The following values of bulk moduli for 19 crystals that contain gold are calculated, not measured. The calculations used MACE-MPA-0 as implemented in MACE. The mean atomic mass is not a calculated result but follows directly from the formula.

| crystal | structure | bulk modulus (GPa) | mean atomic mass (u) |
|---|---|---|---|
| AuPd3SnBi | P3m1 | 94.6 | 140.7 |
| AgAu3 | Cu3Au type | 117.6 | 174.7 |
| LaAuS2 | Pnnm | 45.7 | 100.0 |
| CoAuSn | I4/mmm | 91.8 | 124.9 |
| In4Au | Ccce | 42.3 | 131.2 |
| AlAuO2 | R-3m | 166.1 | 64.0 |
| CuAgAu4Sn6 | P3m1 | 66.3 | 139.3 |
| InAu4Sb | F-43m | 84.4 | 170.7 |
| Au3Pd5Sn8 | Pm | 83.7 | 129.5 |
| LaAl7Au3 | R-3c | 109.0 | 83.5 |
| Zr2AuSe4 | spinel | 72.5 | 99.3 |
| SmAuSi | P4/nmm | 84.2 | 125.1 |
| LiAuIr2O6 | R3 | 169.2 | 68.4 |
| KLi2AuO2 | Ama2 | 26.7 | 47.0 |
| LiAu2Sn2Pb | R3m | 47.7 | 140.9 |
| Cs5AuSb2 | R-3m | 14.7 | 138.1 |
| Mn3Zn2Au | Cmmm | 103.0 | 82.1 |
| RbK2AuO | P4/mmm | 16.2 | 75.3 |
| Zr2InCuAu | Cmmm | 101.0 | 111.6 |

The mean atomic mass and the bulk modulus do not appear to be related in any consistent way here. A similar mean atomic mass does not guarantee a similar bulk modulus: AuPd3SnBi and Cs5AuSb2 have a mean atomic mass of 140.7 u and 138.1 u, but a bulk modulus of 94.6 GPa and 14.7 GPa.